### Overview of surface energy and band gap in films that contain oxygen

This table lists the surface energy and band gap of 10 films that contain oxygen, as calculated with r2SCAN in the unnamed code.

<table>
<tr><th>crystal</th><th>crystal structure</th><th>film</th><th>surface energy (J/m²)</th><th>band gap (eV)</th></tr>
<tr><td>MgZnO2(100)</td><td>Cmmm</td><td>11.6 Å</td><td>3.19</td><td>0.00</td></tr>
<tr><td>Y2CO(10-10)</td><td>R-3m</td><td>5.0 Å</td><td>2.04</td><td>0.00</td></tr>
<tr><td>In2O3(0001)</td><td>R-3c</td><td>14.8 Å</td><td>1.36</td><td>1.80</td></tr>
<tr><td>Sc6In2O(111)</td><td>Fm-3m</td><td>15.4 Å</td><td>1.30</td><td>0.00</td></tr>
<tr><td>TiZnO3(10-11)</td><td>R-3</td><td>12.5 Å</td><td>1.26</td><td>3.26</td></tr>
<tr><td>Sr2ZrTiO6(100)</td><td>I4/m</td><td>8.5 Å</td><td>1.23</td><td>3.36</td></tr>
<tr><td>MgZn2O3(010)</td><td>Cmc2_1</td><td>17.0 Å</td><td>1.13</td><td>2.15</td></tr>
<tr><td>Sr2Cu3O5(100)</td><td>Cmmm</td><td>3.9 Å</td><td>1.11</td><td>0.00</td></tr>
<tr><td>ZrTiO4(110)</td><td>C2/m</td><td>11.0 Å</td><td>0.83</td><td>3.69</td></tr>
<tr><td>KClO3(010)</td><td>P2_1/m</td><td>11.2 Å</td><td>0.24</td><td>5.67</td></tr>
</table>

Of the crystals in the table, 3 contain titanium. Their mean band gap is 3.44 eV, while the remaining ones average 1.37 eV. Surface energy and band gap tend to move in opposite directions here: a larger band gap mostly comes with a lower surface energy. Against the tendency, TiZnO3(10-11) has a larger band gap than Sr2Cu3O5(100) (3.26 eV against 0.00 eV) and still a surface energy that is higher, 1.26 J/m² against 1.11 J/m².